## Computed change in volume per atom, gap between filled and empty levels and distance to the site's neighbours for cadmium-doped crystals that contain sulfur

We report here the change in volume per atom, gap between filled and empty levels and distance to the site's neighbours of 11 cadmium-doped crystals that contain sulfur, each calculated with r2SCAN+D3(BJ) in the unnamed plane-wave code.

| crystal | crystal structure | defect | change in volume (%) | gap between filled and empty levels (eV) | mean distance to neighbours (Å) |
|---|---|---|---|---|---|
| InS | Pnnm | Cd-doped, cell of 32 atoms | −3.08 | 0.000 | 2.647 |
| Bi2Sb2Te5S | Cm | Cd-doped, cell of 30 atoms | −1.16 | 0.000 | 3.058 |
| As2S3 | P2_1/c | Cd-doped, cell of 40 atoms | −0.46 | 0.451 | 2.553 |
| SnS2 | P6_3mc | Cd-doped, cell of 54 atoms | −0.41 | 0.118 | 2.617 |
| Al8Se5S3 | P3m1 | Cd-doped, cell of 48 atoms | 0.53 | 0.210 | 2.612 |
| GaS | R-3m | Cd-doped, cell of 28 atoms | 0.58 | 0.000 | 2.527 |
| ZnS | P6_3mc | Cd-doped, cell of 48 atoms | 1.12 | 2.700 | 2.477 |
| Zn2In2S5 | R3m | Cd-doped, cell of 36 atoms | 1.24 | 0.423 | 2.503 |
| ZnCu2SiS4 | Pmn2_1 | Cd-doped, cell of 32 atoms | 1.65 | 1.778 | 2.508 |
| Ga2S3 | P6_1 | Cd-doped, cell of 30 atoms | 1.81 | 0.736 | 2.517 |
| CuBS2 | I-42d | Cd-doped, cell of 40 atoms | 1.86 | 0.000 | 2.450 |

Across the table, change in volume per atom and distance to the site's neighbours broadly move in opposite directions. Exceptions do occur. Cd-doped Ga2S3 has a larger change in volume per atom than Cd-doped ZnS (1.81 % against 1.12 %), yet its distance to the site's neighbours is larger (2.517 Å against 2.477 Å). The distance to the site's neighbours ranges from 2.450 Å for Cd-doped CuBS2 to 3.058 Å for Cd-doped Bi2Sb2Te5S.